# Crystals that contain oxygen and their calculated effective electron mass, band gap, effective hole mass and volume per atom

For 12 crystals that contain oxygen we calculated the effective electron mass, band gap, effective hole mass and volume per atom with rSCAN in VASP, and the table collects the results.

| crystal | structure | electron mass (mₑ) | band gap (eV) | hole mass (mₑ) | volume per atom (Å³) |
|---|---|---|---|---|---|
| ZrHfSe2O2 | Pmm2 | 0.279 | 1.04 | 0.43 | 19.82 |
| ZrSnPb2O6 | P4mm | 0.354 | 2.77 | 0.71 | 14.04 |
| ZrHfO4 | R-3m | 1.110 | 3.96 | 0.72 | 10.77 |
| AlGaO3 | R3m | 0.357 | 3.40 | 0.88 | 9.62 |
| HfO2 | Pnma | 0.894 | 3.94 | 1.05 | 9.74 |
| Sr2NbAlO6 | P4/mmm | 0.422 | 0.70 | 1.27 | 12.17 |
| Ba2ZrSnO6 | P4/mmm | 0.326 | 2.97 | 1.41 | 14.43 |
| CsO | Immm | 0.571 | 2.10 | 1.70 | 26.25 |
| LuScTa2O8 | P2 | 1.765 | 4.60 | 2.19 | 12.08 |
| ScInO3 | C2/m | 0.431 | 3.54 | 2.73 | 12.65 |
| LiBiO3 | R-3 | 0.382 | 1.61 | 3.04 | 12.42 |
| KClO3 | P2_1/m | 1.805 | 6.03 | 6.50 | 16.66 |

In general, a larger band gap comes with a larger effective electron mass in this table, with some exceptions. Not every pair fits. For Ba2ZrSnO6 the band gap is 2.97 eV and for Sr2NbAlO6 it is 0.70 eV, so Ba2ZrSnO6 is ahead there. Its effective electron mass, however, is smaller: 0.326 mₑ for Ba2ZrSnO6, 0.422 mₑ for Sr2NbAlO6.

Keep in mind that a calculation of this kind cannot show whether each of these crystals can actually be made. Some of them exist only on paper.